# Calculated density of states near the Fermi level and outward shift of the neighbours of aluminium vacancies

The following table gives calculated values for the density of states near the Fermi level and outward shift of the neighbours of 10 aluminium vacancies. All values come from PBE calculations performed in VASP.

| crystal | crystal structure | defect | DOS within 0.4 eV of the Fermi level (states/eV per atom) | mean outward shift of neighbours (Å) |
|---|---|---|---|---|
| Hf2Al3Cu | R-3m | Al vacancy, cell of 23 atoms | 0.80 | −0.072 |
| Al5In | C2/m | Al vacancy (site 1 of 3), cell of 35 atoms | 0.43 | −0.068 |
| TiNbAl6 | C2/m | Al vacancy (next to 8 Al, 3 Nb and 1 Ti), cell of 23 atoms | 0.51 | −0.045 |
| Al3Ag | C2/m | Al vacancy (next to 4 Ag and 8 Al), cell of 35 atoms | 0.38 | −0.045 |
| LuAl8Cu4 | I4/mmm | Al vacancy (14-fold site), cell of 25 atoms | 0.27 | −0.027 |
| Al5Mo | P6_322 | Al vacancy (site 3 of 3), cell of 35 atoms | 0.30 | −0.022 |
| AlCo | CsCl type | Al vacancy, cell of 31 atoms | 0.43 | −0.009 |
| ZrHfAl4C5 | R3m | Al vacancy (site 3 of 4), cell of 32 atoms | 0.27 | 0.037 |
| Al3PN2 | P3m1 | Al vacancy (site 3 of 6), cell of 35 atoms | 0.17 | 0.458 |
| AlGaAsN | R3m | Al vacancy, cell of 27 atoms | 0.15 | 0.558 |

As a rule, those crystals whose outward shift of the neighbours is larger have a density of states near the Fermi level that is lower. Not every crystal fits. The Al vacancy in AlCo has a larger outward shift of the neighbours than the Al vacancy in LuAl8Cu4 (−0.009 Å against −0.027 Å), but a higher density of states near the Fermi level (0.43 states/eV per atom against 0.27 states/eV per atom).